Calculated values of density and mean nearest-neighbour distance for crystals that contain nitrogen

Using PBE+D3 in CP2K 2026.2, we calculate the density and mean nearest-neighbour distance for each of 12 crystals that contain nitrogen. The table shows the values.

| crystal | structure | density (g/cm³) | mean nearest-neighbour distance (Å) |
|---|---|---|---|
| Ca2N | R-3m | 2.194 | 2.430 |
| MgSiN2 | Pna2_1 | 3.097 | 1.833 |
| AlGaPN | P3m1 | 3.728 | 2.076 |
| Mg4SbBr2N | I-4m2 | 3.792 | 2.482 |
| GaAlN2 | P3m1 | 4.667 | 1.913 |
| AlGa6As4N3 | R3m | 5.179 | 2.176 |
| AlIn5Sb4AsN | Pm | 5.482 | 2.530 |
| Ga2AsN | P3m1 | 5.535 | 2.111 |
| Sn3N4 | P6_3/m | 5.679 | 2.054 |
| InAlN2 | P4/mmm | 6.418 | 2.222 |
| GaN | WC type | 6.775 | 2.178 |
| Si3Pb3N8 | R3 | 7.305 | 1.849 |

Of all entries, Si3Pb3N8 shows the highest density (7.305 g/cm³) and Ca2N the lowest density (2.194 g/cm³). In this table, density and mean nearest-neighbour distance show no clear relation.